**Calculated lattice parameter a and elastic constant C44 of crystals of space group I-42m that contain sulfur**

Please find below the lattice parameter a and elastic constant C44 of 11 crystals of space group I-42m that contain sulfur, which I calculated with PET-MAD-S 1.6 in UPET 0.3.1.

| crystal | a (Å) | C44 (GPa) |
|---|---|---|
| HfBeAg2S4 | 5.37 | 11.40 |
| Cu2HgSbS4 | 5.60 | 0.03 |
| ZnCu2GeS4 | 5.27 | 46.56 |
| Na2SrSnS4 | 7.30 | 7.85 |
| Cu2AgSbS4 | 5.59 | 29.61 |
| Zn2AlCuS4 | 5.35 | 45.95 |
| TaCu3S4 | 5.31 | 26.13 |
| Mg2GaAgS4 | 5.74 | 28.00 |
| Cu3AsS4 | 5.27 | 46.63 |
| Zn2AlAgS4 | 5.55 | 35.58 |
| LiCu2SbS4 | 5.49 | 32.92 |

The 7 crystals that contain copper have a mean lattice parameter a of 5.41 Å, the others one of 5.99 Å. The elastic constant C44 and the lattice parameter a tend to move in opposite directions: crystals with a higher elastic constant C44 mostly show a smaller lattice parameter a. This does not hold for Zn2AlAgS4 and TaCu3S4. The elastic constant C44 of Zn2AlAgS4 is higher, at 35.58 GPa against 26.13 GPa, but its lattice parameter a is larger, at 5.55 Å against 5.31 Å.